# Density of states near the Fermi level and Fermi velocity for a set of crystals of space group I4/mmm

The following values of density of states near the Fermi level and Fermi velocity were calculated for 10 crystals of space group I4/mmm with r2SCAN, using VASP. The calculations used structures previously relaxed with PBEsol. No calculation is involved in the mean atomic mass, which is determined by the formula.

| crystal | DOS within 0.2 eV of the Fermi level (states/eV per atom) | mean Fermi velocity (×10⁵ m/s) | mean atomic mass (u) |
|---|---|---|---|
| GdC2 | 0.27 | 8.63 | 60 |
| TaNi3 | 0.36 | 4.61 | 89 |
| CoAg2 | 0.65 | 4.25 | 92 |
| TaGa2Ni | 1.08 | 2.36 | 95 |
| TaNi2 | 0.39 | 4.52 | 99 |
| Cu2Au | 0.28 | 10.86 | 108 |
| WAs2 | 0.61 | 5.85 | 111 |
| MnAu2 | 0.29 | 9.07 | 150 |
| Hf2Ag | 0.36 | 5.06 | 155 |
| TaW2 | 0.38 | 8.09 | 183 |

The density of states near the Fermi level ranges from 0.27 states/eV per atom for GdC2 to 1.08 states/eV per atom for TaGa2Ni. Across the table, the Fermi velocity generally falls as the density of states near the Fermi level rises. WAs2 and TaNi3 run against this tendency: WAs2 has the higher density of states near the Fermi level (0.61 states/eV per atom against 0.36 states/eV per atom), yet its Fermi velocity is higher (5.85 ×10⁵ m/s against 4.61 ×10⁵ m/s).